Maximum shift of a host atom and outward shift of the neighbours of point defects in crystals that contain indium

For 15 point defects in crystals that contain indium, the maximum shift of a host atom and outward shift of the neighbours were calculated with PET-OMat-S using UPET, and the results are collected in the table below.

```
crystal,crystal structure,defect,max. shift of a host atom (Å),mean outward shift of neighbours (Å)
Al2InBP4,Cm,"Al-on-B antisite, cell of 32 atoms",0.306,0.253
Al3Ga2InN6,Cm,"Al vacancy (site 2 of 3), cell of 23 atoms",0.220,0.211
NaInSe2,R-3m,"Na-on-In antisite, cell of 28 atoms",0.172,0.170
Al5Ga2InAs2P6,P1,"P vacancy (site 3 of 6), cell of 31 atoms",1.025,0.099
AlGaIn4P6,Pm,"Al-on-P antisite (next to 1 Ga and 3 In), cell of 24 atoms",0.139,0.095
Ti4In2CN,P-3m1,"Ti vacancy (next to 3 C), cell of 31 atoms",0.084,0.084
Zr3InN2,P6_3/mmc,"N vacancy, cell of 35 atoms",0.076,0.066
Sc2Al2InN5,R-3m,"N vacancy (next to 3 Al and 3 Sc), cell of 39 atoms",0.071,0.057
YScInN3,P3m1,"In-on-Sc antisite, cell of 24 atoms",0.068,0.050
AlGaIn2As4,R3m,"Al-on-As antisite (next to 1 Ga and 3 In), cell of 32 atoms",0.101,0.030
AlIn5P6,P3m1,"P vacancy (site 3 of 6), cell of 35 atoms",0.588,-0.024
AlGa2InAs4,P-4m2,"As vacancy (next to 2 Ga and 2 In), cell of 63 atoms",0.560,-0.049
AlInAs2,P-4m2,"As vacancy, cell of 31 atoms",0.538,-0.060
In6AsP5,C222,"P vacancy (site 2 of 3), cell of 23 atoms",0.400,-0.114
GaInAsP,P3m1,"As vacancy (site 3 of 3), cell of 35 atoms",0.406,-0.230
```

- The largest maximum shift of a host atom in the table belongs to the P vacancy in Al5Ga2InAs2P6 (1.025 Å). The smallest maximum shift of a host atom belongs to the In-on-Sc antisite in YScInN3 (0.068 Å).
- No clear relationship between the outward shift of the neighbours and the maximum shift of a host atom emerges from this table.
- A mean maximum shift of a host atom of 0.104 Å is found for the 5 crystals that contain nitrogen, and one of 0.423 Å for those that do not.